# Table of elastic constant C11 and elastic constant C13 for crystals of two elements

Below are calculated elastic constant C11 and elastic constant C13 for 12 crystals of two elements. The values come from MACE-MPA-0 calculations run in MACE.

```
crystal,structure,C11 (GPa),C13 (GPa)
BaGe5,P6/mmm,77.87,22.10
Al5Ni2,R-3m,125.40,70.42
Al2Mo,P6/mmm,234.56,72.99
MnCo3,P-6m2,321.45,89.23
Al4Pt,I4/m,183.27,95.36
NbSe,NiAs type,240.20,134.66
TaAl,P4/mmm,359.25,138.95
PtMo2,R32,359.64,166.18
Pd4Mo,I4/m,276.02,166.26
GaRu3,P6_3/mmc,326.79,192.59
RuO2,rutile,261.28,203.79
Pt4Ir,I4/m,359.07,234.24
```

Of all entries, the elastic constant C11 is highest for PtMo2, at 359.64 GPa, and lowest for BaGe5, at 77.87 GPa. Crystals with a higher elastic constant C11 tend to have a higher elastic constant C13 as well. Compare TaAl and RuO2: elastic constant C11 359.25 GPa and 261.28 GPa, elastic constant C13 138.95 GPa and 203.79 GPa. Despite the higher elastic constant C11, TaAl has the lower elastic constant C13. MnCo3 versus NbSe is a further counterexample: the elastic constant C11 is higher for MnCo3 (321.45 GPa against 240.20 GPa), whereas the elastic constant C13 is lower for MnCo3 (89.23 GPa against 134.66 GPa). MnCo3 and GaRu3 have nearly the same elastic constant C11 (321.45 GPa and 326.79 GPa) but clearly different elastic constants C13 (89.23 GPa and 192.59 GPa).